For each of 12 point defects in crystals that contain aluminium, the table gives distance to the site's neighbours, change in volume per atom and density of states near the Fermi level. The values come from calculations with r2SCAN, carried out in the unnamed plane-wave code.

```
crystal,crystal structure,defect,mean distance to neighbours (Å),change in volume (%),DOS within 0.4 eV of the Fermi level (states/eV per atom)
AlPt3,Cu3Au type,"Cd-doped, cell of 32 atoms",2.8179,1.2,0.6
TiV3Al2C2,P3m1,"Cd-doped, cell of 32 atoms",2.8668,1.5,0.5
MnAl2Si,P6_3/mmc,"Zn-doped, cell of 32 atoms",2.6494,0.0,0.5
Al6CoRh2Ru3,Cmmm,"Ir-doped, cell of 48 atoms",2.5951,0.6,0.4
Al7Si,P4/mmm,"Hg-doped, cell of 64 atoms",2.8729,0.9,0.4
La2MgZn3Al4,P-4m2,"Sn-doped, cell of 30 atoms",2.7220,1.2,0.3
AlCo2Si2,P-3m1,"Ni-doped, cell of 45 atoms",2.4739,0.2,0.3
Al2CoAg,P4/mmm,"Zn-doped, cell of 32 atoms",2.5084,-0.2,0.3
LaAl3Ag,I4mm,"Sn-doped, cell of 45 atoms",2.7943,0.8,0.3
AlCu,C2/m,20% Hg,2.7764,5.1,0.2
Al3Ir,P6_3/mmc,4.17% Ga,2.7594,0.1,0.2
Al4SbP3,R3m,"Fe-doped, cell of 32 atoms",2.3828,-0.5,0.1
```

- The table shows a tendency for the change in volume per atom to be larger in crystals whose distance to the site's neighbours is larger.
- Against the trend, Hg-doped Al7Si, although its distance to the site's neighbours (2.8729 Å) is larger than that of AlCu with 20% Hg (2.7764 Å), has a change in volume per atom of 0.9 %, which is smaller than the 5.1 % of AlCu with 20% Hg.
- AlCu with 20% Hg and Al3Ir with 4.17% Ga have nearly the same distance to the site's neighbours (2.7764 Å and 2.7594 Å), but their change in volume per atom differs clearly: 5.1 % and 0.1 %.
- Across the table, the distance to the site's neighbours ranges from 2.3828 Å for Fe-doped Al4SbP3 to 2.8729 Å for Hg-doped Al7Si.
- The 3 crystals that contain cobalt have a mean distance to the site's neighbours of 2.5258 Å, the remaining ones a mean of 2.7380 Å.